**Effective hole mass, effective electron mass and band gap of crystals of two elements**

Listed below are the effective hole mass, effective electron mass and band gap of 6 crystals of two elements, as calculated with PBE in SIESTA. For the geometry, we used structures that had already been relaxed with r2SCAN. The mean atomic mass in the table is not a calculated result. It follows directly from the formula.

```
crystal  structure  mean atomic mass (u)  hole mass (mₑ)  electron mass (mₑ)  band gap (eV)
AgBr          Cmcm                  93.9           0.768                0.18          0.402
InBr          Cmcm                  97.4           0.325                0.23          1.081
AgCl     rock salt                  71.7           0.708                0.28          1.130
NaBr          Cmcm                  51.4           1.311                0.33          3.901
NaCl     rock salt                  29.2           1.276                0.40          5.313
Nb2O5         Pmmn                  38.0           2.143                0.63          2.160
```

Crystals with a larger effective electron mass mostly have a larger effective hole mass as well. An exception: InBr has an effective electron mass of 0.23 mₑ and AgBr one of 0.18 mₑ, so the effective electron mass of InBr is larger. Even so, the effective hole mass of InBr (0.325 mₑ) is smaller than that of AgBr (0.768 mₑ). The effective hole mass is largest for Nb2O5 (2.143 mₑ) and smallest for InBr (0.325 mₑ). Band gaps calculated with PBE are usually smaller than measured ones.